The table lists the density and volume per atom of 11 crystals of space group P6_3/mmc, as calculated with PBE in VASP. The mean atomic mass is derived from the formula of each crystal rather than calculated.

| crystal | mean atomic mass (u) | density (g/cm³) | volume per atom (Å³) |
|---|---|---|---|
| Ge2H | 48.8 | 5.1 | 15.84 |
| RhRu2 | 101.7 | 12.2 | 13.86 |
| IrRu2 | 131.5 | 15.5 | 14.07 |
| CoRu2 | 87.0 | 11.2 | 12.94 |
| Zr2Ti | 76.8 | 6.0 | 21.41 |
| Ir3O | 148.2 | 18.0 | 13.65 |
| TmI4 | 135.3 | 4.8 | 47.20 |
| Mn3Sn | 70.9 | 7.8 | 15.06 |
| AgPdCl3 | 64.1 | 4.5 | 23.51 |
| Ca3P | 37.8 | 2.2 | 28.40 |
| Ta2Sn3 | 143.6 | 9.8 | 24.29 |

The largest volume per atom in the table is found for TmI4 (47.20 Å³), the smallest for CoRu2 (12.94 Å³). Density and volume per atom tend to run in opposite directions: where the density is higher, the volume per atom is mostly smaller. Ta2Sn3 and Ge2H go against this. Although the density of Ta2Sn3 (9.8 g/cm³) is higher than that of Ge2H (5.1 g/cm³), a larger volume per atom is obtained for Ta2Sn3: 24.29 Å³ against 15.84 Å³. For Ta2Sn3 and Ge2H, the ordering in density is set by the atomic masses. The atoms of Ta2Sn3 are heavier on average (143.6 u against 48.8 u), and this outweighs its larger volume per atom, since density is the ratio of the two. Likewise, IrRu2 is found to have a higher density than CoRu2 (15.5 g/cm³ and 11.2 g/cm³, respectively), yet a volume per atom that is larger (14.07 Å³ and 12.94 Å³). Although the volume per atom of IrRu2 is the larger one, IrRu2 has the higher density. The explanation lies in the mean atomic mass, which is 131.5 u for IrRu2 and 87.0 u for CoRu2. Density being mass per volume, the heavier atoms more than make up for the extra room. When one element is replaced by the next one down its group, the volume per atom rises at each step: CoRu2 12.94 Å³, RhRu2 13.86 Å³, IrRu2 14.07 Å³.